The table below lists the density of states at the Fermi level and Fermi velocity of 7 crystals of three elements, calculated with r2SCAN in the unnamed code. The structures were not relaxed with the method used for these calculations. They come from an earlier relaxation with PBE. The mean atomic mass depends only on the formula, so it is not a result of the calculations.

| crystal | DOS at the Fermi level (states/eV per atom) | mean Fermi velocity (×10⁵ m/s) | mean atomic mass (u) |
|---|---|---|---|
| AlGaFe2 (P4/mmm) | 1.0 | 3.1 | 52.1 |
| FeCoNi2 (P4/mmm) | 0.6 | 4.0 | 58.0 |
| CaZrSi2 (Amm2) | 0.4 | 4.6 | 46.9 |
| FeCoPd2 (P4/mmm) | 0.4 | 5.5 | 81.9 |
| Cd2BiBr (P-6m2) | 0.5 | 5.5 | 128.4 |
| Cu2BiBr (P-6m2) | 0.3 | 5.9 | 104.0 |
| Si2GeC (R3m) | 0.2 | 7.3 | 35.2 |

The density of states at the Fermi level ranges from 0.2 states/eV per atom for Si2GeC to 1.0 states/eV per atom for AlGaFe2. In this set, a higher density of states at the Fermi level generally comes with a lower Fermi velocity, although the relation is not strict. Cd2BiBr goes against the trend when set beside CaZrSi2. Its density of states at the Fermi level is higher, 0.5 states/eV per atom against 0.4 states/eV per atom, while its Fermi velocity is higher, 5.5 ×10⁵ m/s against 4.6 ×10⁵ m/s. If we split the table into crystals that contain iron and those that do not, the 3 in the first group have a mean density of states at the Fermi level of 0.7 states/eV per atom and the rest a mean of 0.3 states/eV per atom.